Maximum gap near the Fermi level and maximum atomic spin moment of point defects in crystals that contain magnesium

The table lists maximum gap near the Fermi level and maximum atomic spin moment for 11 point defects in crystals that contain magnesium. All values were calculated with r2SCAN in VASP. Geometries were not relaxed here. They were taken from a relaxation with PBEsol.

\begin{tabular}{lrrrr}
\hline
crystal & crystal structure & defect & max. gap near the Fermi level (eV) & max. spin moment of an atom (μB) \\
\hline
Mg3CdF8 & Cmmm & Mg vacancy (site 1 of 2), cell of 23 atoms & 5.8 & 0.3 \\
Mg6ZnO7 & C2/m & Mg vacancy (site 2 of 3), cell of 41 atoms & 4.5 & 0.2 \\
Mg5SeS4 & I-4m2 & 12.5\% P & 3.0 & 0.3 \\
MgSe & zinc blende & Mg vacancy, cell of 31 atoms & 2.9 & 0.2 \\
Mg2TiO4 & Imma & Mg-on-Ti antisite, cell of 28 atoms & 2.8 & 0.3 \\
MgZnO2 & P3m1 & Mg vacancy, cell of 35 atoms & 2.3 & 0.3 \\
Mg4Te3Se & P-4m2 & P-doped, cell of 32 atoms & 2.0 & 0.3 \\
MgCdSn2O6 & R3 & Sn vacancy (site 2 of 2), cell of 39 atoms & 1.8 & 0.5 \\
Mg3Al2O6 & R3m & 16.7\% N & 1.7 & 0.7 \\
Mg2SiSnN4 & I-4 & Mg vacancy (site 1 of 2), cell of 31 atoms & 1.5 & 0.3 \\
MgZn4O5 & R3m & 20\% N & 0.2 & 0.7 \\
\hline
\end{tabular}

The Mg vacancy in Mg3CdF8 has the largest maximum gap near the Fermi level in the table, 5.8 eV. MgZn4O5 with 20% N has the smallest maximum gap near the Fermi level, 0.2 eV. The maximum gap near the Fermi level mostly runs against the maximum atomic spin moment. A larger maximum atomic spin moment tends to mean a smaller maximum gap near the Fermi level. An example that breaks the trend is the Mg vacancy in Mg3CdF8, whose maximum atomic spin moment of 0.3 μB is larger than the 0.2 μB of the Mg vacancy in MgSe, but whose maximum gap near the Fermi level of 5.8 eV is larger than the 2.9 eV of the Mg vacancy in MgSe.